Computed density of states near the Fermi level, net spin moment per atom and degree of spin polarisation near the Fermi level for crystals that contain titanium

The table lists the calculated density of states near the Fermi level, net spin moment per atom and degree of spin polarisation near the Fermi level of 9 crystals that contain titanium, obtained with TPSS in VASP. The structures had been relaxed with PBE before these calculations. The mean atomic mass is not computed but derived from the chemical formula. Whether every crystal listed can be synthesized is not established by these calculations. Some are known only on paper.

| crystal | DOS within 0.2 eV of the Fermi level (states/eV per atom) | mean atomic mass (u) | net moment per atom (μB) | degree of spin polarisation (%) |
|---|---|---|---|---|
| Ti4Cr2CN (P-3m1) | 0.60 | 40 | 0.54 | 7.55 |
| TiAlAs2 (P-4m2) | 0.73 | 56 | 0.25 | 88.66 |
| TiCrPb2O6 (P4/mmm) | 0.31 | 61 | 0.20 | 99.99 |
| TiVPb2O6 (P4/mmm) | 0.20 | 61 | 0.10 | 96.13 |
| Sr2TiCrO6 (P4/mmm) | 0.33 | 37 | 0.20 | 100.00 |
| TiNbPb2O6 (P4/mmm) | 0.25 | 65 | 0.03 | 7.22 |
| TiAlP2 (P-4m2) | 0.71 | 34 | 0.23 | 71.64 |
| TiAlSb2 (P-4m2) | 0.81 | 80 | 0.25 | 96.96 |
| TiMnPb2O6 (P4/mmm) | 0.13 | 61 | 0.30 | 81.07 |

The degree of spin polarisation near the Fermi level is highest for Sr2TiCrO6 (100.00 %) and lowest for TiNbPb2O6 (7.22 %). In this set, the degree of spin polarisation near the Fermi level does not follow the net spin moment per atom in any clear way. For TiAlP2 71.64 %, TiAlAs2 88.66 %, TiAlSb2 96.96 %, where only one element changes down a group, each step increases the degree of spin polarisation near the Fermi level.